The table lists Young's modulus, transverse speed of sound and longitudinal speed of sound for 12 crystals of 5 elements. All values were calculated at the PBE level with the unnamed code.

```
crystal        structure  Young's modulus (GPa)  transverse speed of sound (km/s)  longitudinal speed of sound (km/s)
ZrHfSiGeO8          Pmmm                 258.47                              4.03                                7.37
BaSrZrTiO6         F-43m                 227.47                              4.01                                7.06
AlGaIn2AsP3           Cm                  92.72                              2.94                                5.19
Ba2Cd2BiAsF2        P4mm                  50.99                              1.74                                3.15
NaLiH4Cl2O2         Cmcm                  29.17                              2.58                                4.58
Zn2Cd2SiGeS8        C2/m                  63.36                              2.38                                4.95
LaScAlBiO6            R3                 125.57                              2.71                                5.68
Al2GaIn3As3P3       P31m                  84.59                              2.76                                4.92
Li2CuWMoO8            P1                 106.96                              2.80                                4.80
ZnCdGeSnO6            R3                 104.83                              2.58                                4.78
BaSrHfTiO6          Pmm2                 204.75                              3.53                                6.08
K4Na2Al2As3P          Cm                  36.34                              2.39                                4.03
```

In most cases, the higher the Young's modulus, the higher the longitudinal speed of sound. ZnCdGeSnO6 departs from the tendency relative to Zn2Cd2SiGeS8: Young's modulus 104.83 GPa against 63.36 GPa, longitudinal speed of sound 4.78 km/s against 4.95 km/s. Its longitudinal speed of sound is thus lower although its Young's modulus is higher. A further exception is Ba2Cd2BiAsF2, which has the higher Young's modulus (50.99 GPa against 29.17 GPa for NaLiH4Cl2O2), yet its longitudinal speed of sound is lower than that of NaLiH4Cl2O2 (3.15 km/s against 4.58 km/s).